Calculated transverse speed of sound and maximum atomic spin moment for a set of crystals of space group I4/mmm that contain iron

For 11 crystals of space group I4/mmm that contain iron, the transverse speed of sound and maximum atomic spin moment were computed with PBEsol in the unnamed plane-wave code. The table shows them.

| crystal | transverse speed of sound (km/s) | max. spin moment of an atom (μB) |
|---|---|---|
| Ba2Fe2H2Se2O | 2.354 | 3.25 |
| Ba2Fe2Se2OF2 | 2.393 | 3.29 |
| MnFe2Pt5 | 2.413 | 3.57 |
| Fe2CoPt5 | 2.545 | 3.12 |
| Sc2Zn4FeGe2 | 2.828 | 2.14 |
| Fe3Co5 | 2.999 | 2.53 |
| Al3Fe4 | 3.405 | 2.11 |
| FeCo8 | 3.437 | 2.58 |
| AlFe7 | 3.491 | 2.27 |
| ThAl8Fe4 | 3.991 | 1.38 |
| FeSiGe | 4.050 | 0.11 |

The transverse speed of sound and the maximum atomic spin moment mostly run opposite: where the transverse speed of sound is higher, the maximum atomic spin moment tends to be smaller. FeCo8 and Sc2Zn4FeGe2 go against this. The transverse speed of sound of FeCo8 is higher (3.437 km/s against 2.828 km/s), but its maximum atomic spin moment is larger (2.58 μB against 2.14 μB). MnFe2Pt5 and Ba2Fe2H2Se2O do not fit the tendency either. With 2.413 km/s, the transverse speed of sound of MnFe2Pt5 is higher than the 2.354 km/s of Ba2Fe2H2Se2O, but the maximum atomic spin moment of MnFe2Pt5 is larger, at 3.57 μB against 3.25 μB. Of the crystals in the table, MnFe2Pt5 has the largest maximum atomic spin moment, 3.57 μB, and FeSiGe the smallest maximum atomic spin moment, 0.11 μB.